Below are formation energy and band gap for 10 crystals that contain chlorine. The values come from WC calculations run in GPAW 26.7.0.

| crystal | structure | formation energy (eV/atom) | band gap (eV) |
|---|---|---|---|
| Ca4Cl5F3 | P-43m | -2.818 | 5.16 |
| LiCl | NiAs type | -1.781 | 5.05 |
| Sc3C2Cl | P-3m1 | -1.085 | 0.39 |
| CaCl2 | rutile | -2.455 | 5.27 |
| LiCl | rock salt | -1.883 | 6.30 |
| Mg4PCl5 | P-62m | -1.504 | 2.71 |
| Cd2AsCl | R3m | -0.321 | 0.00 |
| LiCl | CsCl type | -1.623 | 4.44 |
| Cd2BiCl | R3m | -0.173 | 0.00 |
| LiCl | wurtzite | -1.857 | 5.81 |

- Of all entries, Cd2BiCl shows the highest formation energy (-0.173 eV/atom) and Ca4Cl5F3 the lowest (-2.818 eV/atom).
- Sorting by formation energy brings out an inverse trend. A higher formation energy generally means a smaller band gap.
- LiCl (rock salt) and Ca4Cl5F3 go against this. LiCl (rock salt) has the higher formation energy (-1.883 eV/atom against -2.818 eV/atom), yet its band gap is larger: 6.30 eV against 5.16 eV.